### Table of outward shift of the neighbours and defect formation energy for point defects in crystals that contain lead

So far I have finished 15 point defects in crystals that contain lead. The table shows their outward shift of the neighbours and defect formation energy, all calculated with PBEsol in VASP.

```
crystal       crystal structure                                                       defect  mean outward shift of neighbours (Å)  defect formation energy (eV)
PdPb2                    I4/mcm                                 Pd vacancy, cell of 23 atoms                                −0.015                           0.1
SnPb3S4                    Cmmm          S vacancy (next to 4 Pb and 2 Sn), cell of 31 atoms                                −0.082                           2.0
SiPbC2                     P3m1            Pb-on-Si antisite (site 1 of 2), cell of 32 atoms                                 0.237                           2.6
PbSnS2                     Amm2                                 Pb vacancy, cell of 23 atoms                                 0.059                           1.9
CdPbTe2                    R-3m                          Pb-on-Te antisite, cell of 28 atoms                                 0.015                           1.6
CdPb3Se3S                   R3m                           Pb-on-S antisite, cell of 32 atoms                                 0.094                           3.0
BaZr2PbO6                  Amm2                    O vacancy (site 4 of 4), cell of 29 atoms                                 0.198                           4.9
SiGe2Pb3                   P3m1                  Pb vacancy (next to 4 Ge), cell of 23 atoms                                −0.893                           0.6
PbTiO3                     P4mm                                 Pb vacancy, cell of 29 atoms                                 0.200                           4.1
SnPbSeS                     R3m                           Sn-on-S antisite, cell of 28 atoms                                 0.072                           2.2
CdPb3Te2Se2                R-3m                          Pb-on-Cd antisite, cell of 32 atoms                                 0.123                          −0.1
Pt10Si2SnPb                Pmmm                          Sn-on-Si antisite, cell of 28 atoms                                 0.129                           2.2
Sn4Pb2Te3Se3               P2/m  Te-on-Pb antisite (next to 2 Se and 4 Te), cell of 24 atoms                                 0.008                           1.4
TiNbPb2O6                P4/mmm                                 Pb vacancy, cell of 29 atoms                                 0.046                          −0.7
Al2SnPbO6                    R3                   Al vacancy (site 2 of 2), cell of 39 atoms                                 0.196                           7.5
```

I find the largest outward shift of the neighbours for the Pb-on-Si antisite in SiPbC2, at 0.237 Å, and the smallest outward shift of the neighbours for the Pb vacancy in SiGe2Pb3, at −0.893 Å. Broadly, a crystal with a higher defect formation energy also has a larger outward shift of the neighbours in these results. I note an exception in the S vacancy in SnPb3S4 compared with the Pb-on-Cd antisite in CdPb3Te2Se2: its defect formation energy is higher (2.0 eV versus −0.1 eV), while its outward shift of the neighbours is smaller (−0.082 Å versus 0.123 Å).

Each defect here is neutral, and its energy assumes that atoms are exchanged with the pure elements.